### Table: maximum zone-centre phonon frequency without LO shift and mean nearest-neighbour distance, crystals of space group R3m

Below are 7 crystals of space group R3m with their maximum zone-centre phonon frequency without LO shift and mean nearest-neighbour distance. All values were calculated in Quantum ESPRESSO at the rev-vdW-DF2 level.

| crystal | max. phonon at Γ, no LO shift (cm⁻¹) | mean nearest-neighbour distance (Å) |
|---|---|---|
| MoTe2 | 279.30 | 2.74 |
| Al2TeSe | 435.17 | 2.57 |
| MoSe2 | 341.35 | 2.54 |
| Ga2TeSe | 280.74 | 2.52 |
| PtSiSnC | 754.58 | 2.10 |
| BAsN2 | 974.22 | 1.71 |
| BN | 1347.94 | 1.45 |

Range of mean nearest-neighbour distance: from 1.45 Å for BN up to 2.74 Å for MoTe2. Most crystals with a higher maximum zone-centre phonon frequency without LO shift have a smaller mean nearest-neighbour distance, but the trend is not strict. Against the trend, Al2TeSe has a mean nearest-neighbour distance of 2.57 Å, larger than the 2.52 Å of Ga2TeSe, even though its maximum zone-centre phonon frequency without LO shift of 435.17 cm⁻¹ is higher than the 280.74 cm⁻¹ of Ga2TeSe.